**A look at crystals that contain aluminium through their minimum direct gap, formation energy and density**

None of the numbers in this table were measured. They are the minimum direct gap, formation energy and density of 12 crystals that contain aluminium, computed with r2SCAN in the unnamed code. One column is different in kind: the mean atomic mass is simply worked out from the formula of each crystal.

| crystal | structure | minimum direct gap (eV) | formation energy (eV/atom) | mean atomic mass (u) | density (g/cm³) |
|---|---|---|---|---|---|
| Al2GaBiSb4 | P-4m2 | 0.677 | -0.0710 | 102.5 | 5.24 |
| Al2GaTlSb4 | P-4m2 | 0.360 | -0.1532 | 101.9 | 5.44 |
| LaHfAlPbO6 | F-43m | 3.740 | -3.1145 | 64.8 | 8.71 |
| Al4CdAs4S | R3m | 2.053 | -0.6846 | 55.2 | 3.94 |
| AlGa2In2P5 | Cm | 1.837 | -0.4918 | 55.1 | 4.09 |
| TaAlO4 | Cmc2_1 | 3.846 | -2.9504 | 45.3 | 6.34 |
| LuAlGa2O6 | R3 | 4.410 | -2.7699 | 43.7 | 7.17 |
| Zn4AlInO7 | P6_3/mmc | 1.785 | -1.9868 | 39.6 | 5.73 |
| Al2Ga3InN6 | P3m1 | 1.516 | -0.8239 | 38.5 | 5.46 |
| GaAlN2 | P4/mmm | 2.918 | -0.7846 | 31.2 | 5.86 |
| AlGaO3 | Cc | 4.047 | -2.5991 | 28.9 | 3.49 |
| Al2GaB3P6 | P3m1 | 1.062 | -0.2764 | 28.5 | 2.97 |

The largest minimum direct gap belongs to LuAlGa2O6 (4.410 eV), while Al2GaTlSb4 has the smallest (0.360 eV). On the whole, the minimum direct gap and the formation energy move in opposite directions: where the minimum direct gap is larger, the formation energy is usually lower. One exception is Al4CdAs4S. Its minimum direct gap of 2.053 eV is larger than the 1.785 eV of Zn4AlInO7, but its formation energy, at -0.6846 eV/atom, is higher than that of Zn4AlInO7, at -1.9868 eV/atom. A further exception appears with AlGa2In2P5 and Al2Ga3InN6. The minimum direct gap of AlGa2In2P5 is larger, at 1.837 eV compared with 1.516 eV for Al2Ga3InN6, but its formation energy, -0.4918 eV/atom, is higher than that of Al2Ga3InN6, which is -0.8239 eV/atom. If we separate the 5 crystals that contain oxygen from the rest, the mean minimum direct gap comes to 3.566 eV for that group and 1.489 eV for the others.